Crystals that contain gallium: minimum direct gaps

The table lists minimum direct gaps for 9 crystals that contain gallium, calculated with HSE06@PBE in GPAW. The calculations use structures relaxed previously with PBE. The mean atomic mass is not a calculated result but follows from the formula.

```
crystal     structure  minimum direct gap (eV)  mean atomic mass (u)
AlGaIn2As4       Fmm2                      0.8                  78.3
SrGa2P2      P6_3/mmc                      0.9                  57.8
AlGaSbP            Cm                      1.1                  62.4
GaIn3P4            Cm                      1.1                  67.3
GaInN2         Pmn2_1                      1.3                  53.1
Ga4AsP3            Cm                      2.0                  55.8
GaIn3Cd2O8       R-3m                      2.4                  54.8
Al5Ga2BN8        P3m1                      4.3                  24.8
LuYGa2O6        I-42m                      5.5                  49.9
```

The largest minimum direct gap belongs to LuYGa2O6, at 5.5 eV, and the smallest minimum direct gap to AlGaIn2As4, at 0.8 eV. Sorting by mean atomic mass roughly reverses the order by minimum direct gap, with smaller minimum direct gaps mostly among crystals of higher mean atomic mass. Not every pair fits. Although the mean atomic mass of GaIn3P4 is higher than that of SrGa2P2 (67.3 u, 57.8 u), its minimum direct gap, 1.1 eV, is larger than the 0.9 eV of SrGa2P2. The 4 crystals that contain phosphorus have a mean minimum direct gap of 1.3 eV, the others one of 2.9 eV.